### Formation energy and band gap of crystals of space group Cm: calculated values

The table lists the formation energy and band gap of 10 crystals of space group Cm, calculated with PBEsol in VASP 6.6.1. Unlike the other columns, the mean atomic mass was derived from the formula rather than calculated.

```
crystal	formation energy (eV/atom)	band gap (eV)	mean atomic mass (u)
GaAuHg2Se3S	-0.254	0.000	117.11
ZnCd3Te4	-0.369	0.709	114.13
Nb3WC2	-0.468	0.000	81.10
Zr2SiGe3	-0.703	0.000	71.40
Li4Sb3Br3	-0.843	0.000	63.28
Al2SbAs2P	-0.132	0.000	59.42
Si3GeSn	0.082	0.258	55.12
Sc2GaBiO6	-2.539	2.089	46.46
Sc2AlIn2N5	-0.958	1.808	41.66
Sc2AlInN4	-1.251	1.246	35.97
```

In general, a larger band gap went together with a lower mean atomic mass, although not in every case. One deviation concerned ZnCd3Te4 and Al2SbAs2P. Although ZnCd3Te4 had the larger band gap, with 0.709 eV against 0.000 eV, its mean atomic mass (114.13 u) was higher than that of Al2SbAs2P (59.42 u). Grouping the crystals showed a mean band gap of 1.714 eV for the 3 that contain scandium, against 0.138 eV for all others.